## Crystals that contain oxygen: density and mean nearest-neighbour distance

Using MACE with MACE-MPA-0, density and mean nearest-neighbour distance were computed for 8 crystals that contain oxygen, and these values make up the table below.

\begin{tabular}{lrrr}
\hline
crystal & structure & density (g/cm³) & mean nearest-neighbour distance (Å) \\
\hline
SrSnO3 & Pnma & 6.2 & 2.176 \\
ZrHf2TiO8 & Cmmm & 7.0 & 2.037 \\
Si3GeO8 & R3m & 2.2 & 1.624 \\
ZrTiSi2O8 & I-4 & 4.6 & 1.736 \\
InCuO2 & R3m & 6.1 & 2.071 \\
ZrTi3O8 & C222 & 4.0 & 1.963 \\
Zn5CdO6 & Cm & 5.7 & 2.016 \\
MgBi2O6 & Cmmm & 7.3 & 2.119 \\
\hline
\end{tabular}

Of all entries, SrSnO3 shows the largest mean nearest-neighbour distance (2.176 Å), while Si3GeO8 shows the smallest (1.624 Å). Density and mean nearest-neighbour distance tend to move together here, a higher density mostly coming with a larger mean nearest-neighbour distance. ZrHf2TiO8 runs against this trend. Its density is higher than that of SrSnO3 (7.0 g/cm³ against 6.2 g/cm³), yet its mean nearest-neighbour distance is smaller (2.037 Å against 2.176 Å).